## Calculated Poisson's ratio, elastic constant C33 and longitudinal speed of sound of crystals that contain tantalum

Here you will find 8 crystals that contain tantalum, each with its Poisson's ratio, elastic constant C33 and longitudinal speed of sound. None of these values are measured. They come from PET-OMat-S calculations run in UPET 0.3.1.

```
crystal              Poisson's ratio  C33 (GPa)  longitudinal speed of sound (km/s)
Ta2Ir (I4/mcm)                 0.363        440                                 4.3
TaTe4 (P4/mcc)                 0.342        112                                 2.4
TaAlCu2 (P4mm)                 0.331        151                                 4.7
Ta2NbCN2 (P3m1)                0.245        714                                 6.8
Ta2Cu (P4/mmm)                 0.395        210                                 4.1
HfTaRu4Si4 (P4/mmm)            0.357        318                                 5.5
TaCr2WN2 (P4mm)                0.293        514                                 6.3
ZrTa2N3 (P-3m1)                0.374        330                                 5.7
```

Ta2NbCN2 has the highest elastic constant C33 in the table, at 714 GPa. The lowest elastic constant C33 belongs to TaTe4, at 112 GPa. As a rule, the longitudinal speed of sound is higher where the elastic constant C33 is higher. This is a tendency, not a strict law. Ta2Ir and HfTaRu4Si4 go against this tendency. Ta2Ir has the higher elastic constant C33 of the two (440 GPa against 318 GPa), yet its longitudinal speed of sound (4.3 km/s) is lower than that of HfTaRu4Si4 (5.5 km/s). Averaging the elastic constant C33 over the 3 crystals that contain nitrogen gives 519 GPa. The same average over the other crystals gives 246 GPa.